Computed density of states near the Fermi level and bulk modulus of selected crystals of two elements

We report calculated density of states near the Fermi level and bulk modulus for 15 crystals of two elements. Calculations used WC in SIESTA 5.4.2.

| crystal | structure | DOS within 0.2 eV of the Fermi level (states/eV per atom) | bulk modulus (GPa) |
|---|---|---|---|
| Pt3Ru | Cu3Au type | 1.50 | 306 |
| HfN | rock salt | 0.30 | 287 |
| SiC | rock salt | 0.16 | 244 |
| ZrN | WC type | 0.75 | 242 |
| HfRu | CsCl type | 0.24 | 218 |
| InN | rock salt | 0.05 | 170 |
| NbZn3 | Cu3Au type | 0.34 | 145 |
| TiAg | CsCl type | 0.86 | 132 |
| Al2Pt | antifluorite | 0.39 | 132 |
| PtSn2 | fluorite | 0.35 | 104 |
| MgZr | CsCl type | 0.60 | 77 |
| CuSn4 | Ccce | 0.43 | 61 |
| InBi | NiAs type | 0.59 | 48 |
| In3Pb | Cmmm | 0.42 | 42 |
| InBi | P4/nmm | 0.28 | 40 |

The density of states near the Fermi level ranges from 0.05 states/eV per atom for InN to 1.50 states/eV per atom for Pt3Ru. No correlation between bulk modulus and density of states near the Fermi level can be identified from these values. SiC and ZrN have nearly equal bulk modulus (244 GPa and 242 GPa) but clearly different density of states near the Fermi level (0.16 states/eV per atom and 0.75 states/eV per atom).